Volume per atom and phonon-limited resistivity at 300 K for a set of crystals that contain aluminium

All the values in the table below come from calculations, not measurements: r2SCAN in the unnamed code was used to work out the volume per atom and phonon-limited resistivity at 300 K of 11 crystals that contain aluminium.

```
crystal      structure  volume per atom (Å³)  resistivity from phonons at 300 K (μΩ cm)
Ti2AlCu         P4/mmm                  15.0                                       33.8
Al4CoNi2Rh        Pmmm                  12.0                                       10.3
AlCu3         P6_3/mmc                  12.1                                        4.3
TiNbAlC          P-6m2                  14.1                                       23.0
LuAl3       Cu3Au type                  18.0                                        6.9
Al4CoNi2Ir        Pmmm                  12.1                                       11.7
Al2Cu           I4/mcm                  14.4                                        5.5
Ti2AlN        P6_3/mmc                  13.1                                       18.2
TaAlMoC         P6_3mc                  13.8                                       20.2
TiNb2AlC2     P6_3/mmc                  13.1                                       20.9
Al5Pd           I4/mcm                  16.8                                       16.6
```

There is no clear link between the phonon-limited resistivity at 300 K and the volume per atom among these crystals.